**Comparison of crystals of two elements by calculated mean nearest-neighbour distance and density of states at the Fermi level**

The table collects the calculated mean nearest-neighbour distance and density of states at the Fermi level of 7 crystals of two elements, obtained with rev-vdW-DF2 as implemented in Quantum ESPRESSO 7.5. It should be kept in mind that the mean atomic mass follows from the formula and is not a calculated result.

```
crystal  structure  mean atomic mass (u)  mean nearest-neighbour distance (Å)  DOS at the Fermi level (states/eV per atom)
SnCl3        P-31m                 56.27                               2.6601                                          1.2
CoTe2         Pnnm                104.71                               2.5776                                          1.0
ReTe2     P6_3/mmc                147.14                               2.6984                                          0.9
HfCl3        P-31m                 71.21                               2.5144                                          0.8
CoTe2     P6_3/mmc                104.71                               2.5844                                          0.7
CoTe2    CdI2 type                104.71                               2.5595                                          0.5
GeSe     NiAs type                 75.80                               2.8435                                          0.1
```

The highest density of states at the Fermi level in the table is found for SnCl3 (1.2 states/eV per atom), and the lowest density of states at the Fermi level for GeSe (0.1 states/eV per atom). The mean atomic mass and the density of states at the Fermi level do not appear to be related in any systematic way here.